**Table of electron affinity, minimum direct gap and ionisation energy for sheets that contain tellurium**

This table contains calculated electron affinity, minimum direct gap and ionisation energy for 9 sheets that contain tellurium. Method: HSE06. Program: VASP 6.6.1. The crystal structures were relaxed beforehand with r2SCAN+rVV10.

```
crystal             form  electron affinity (eV)  minimum direct gap (eV)  ionisation energy (eV)
Ge4TeSe3    single layer                    3.14                      1.6                   4.737
WTe2        single layer                    3.55                      1.5                   5.012
Bi4Sb2Te8S  single layer                    4.37                      1.5                   5.505
PbSb2Te4    single layer                    4.23                      1.3                   5.357
Ge2TeSe     single layer                    3.21                      1.3                   4.471
GeBi2Te4        2 layers                    4.14                      1.1                   5.241
PbBi2Te4        2 layers                    4.30                      1.1                   5.376
SnBiSbTe4       2 layers                    4.33                      0.7                   5.054
SnSb2Te4        2 layers                    4.26                      0.6                   4.910
```

The table shows a tendency for the ionisation energy to be higher in crystals whose electron affinity is larger. An exception is SnBiSbTe4: its electron affinity is larger than that of PbSb2Te4 (4.33 eV against 4.23 eV), but its ionisation energy is lower (5.054 eV against 5.357 eV). Electron affinity: 4.26 eV (SnSb2Te4) against 4.14 eV (GeBi2Te4). Ionisation energy: 4.910 eV (SnSb2Te4) against 5.241 eV (GeBi2Te4). Here too the electron affinity of SnSb2Te4 is larger and its ionisation energy is lower, contrary to the tendency. Across the table, the ionisation energy ranges from 4.471 eV for Ge2TeSe to 5.505 eV for Bi4Sb2Te8S. Mean ionisation energy: 5.294 eV for the 4 crystals that contain bismuth, 4.897 eV for the rest.